This table gives calculated mean nearest-neighbour distance and density for 14 crystals with the zinc-blende structure. The method is optB88-vdW, and the calculations were done in CP2K 2026.2. No calculation lies behind the mean atomic mass. It follows directly from the formula.

```
crystal  mean atomic mass (u)  mean nearest-neighbour distance (Å)  density (g/cm³)
InBi                   161.90                                 2.98            6.581
HgTe                   164.09                                 2.90            7.221
CdTe                   120.00                                 2.88            5.434
GeSn                    95.67                                 2.71            5.161
ZnTe                    96.49                                 2.69            5.345
GeS                     52.34                                 2.65            3.019
PdGe                    89.53                                 2.45            6.529
SnO                     67.35                                 2.40            5.234
BAs                     42.87                                 2.09            5.048
NbN                     53.46                                 2.07            6.491
GaN                     41.87                                 1.98            5.839
BP                      20.89                                 1.97            2.935
AlN                     20.49                                 1.90            3.215
FeN                     34.93                                 1.83            6.116
```

As a rule here, the mean nearest-neighbour distance is larger in crystals whose mean atomic mass is higher. Not every crystal fits. SnO has the higher mean atomic mass (67.35 u, against 52.34 u for GeS) but the smaller mean nearest-neighbour distance (2.40 Å, against 2.65 Å). Down the group, the mean nearest-neighbour distance rises at each step: ZnTe 2.69 Å, CdTe 2.88 Å, HgTe 2.90 Å. Among these crystals, InBi has the largest mean nearest-neighbour distance (2.98 Å) and FeN the smallest mean nearest-neighbour distance (1.83 Å).